We report the calculated density and mean nearest-neighbour distance of 7 crystals of space group P3_121. All values come from SevenNet-0 runs in SevenNet.

| crystal | density (g/cm³) | mean nearest-neighbour distance (Å) |
|---|---|---|
| AlPO4 | 2.45 | 1.5738 |
| AlAsO4 | 3.17 | 1.7156 |
| GaPO4 | 3.34 | 1.5954 |
| GeO2 | 4.04 | 1.7645 |
| GaSbO4 | 4.38 | 1.8633 |
| GeSe2 | 4.52 | 2.4047 |
| SnO2 | 4.72 | 1.9700 |

- Crystals with a higher density tend to have a larger mean nearest-neighbour distance as well.
- The trend does not hold for GaPO4 and AlAsO4. Although the density of GaPO4 is higher (3.34 g/cm³ versus 3.17 g/cm³), its mean nearest-neighbour distance, 1.5954 Å, is smaller than that of AlAsO4, 1.7156 Å.
- At the extremes of mean nearest-neighbour distance lie GeSe2, with 2.4047 Å, and AlPO4, with 1.5738 Å.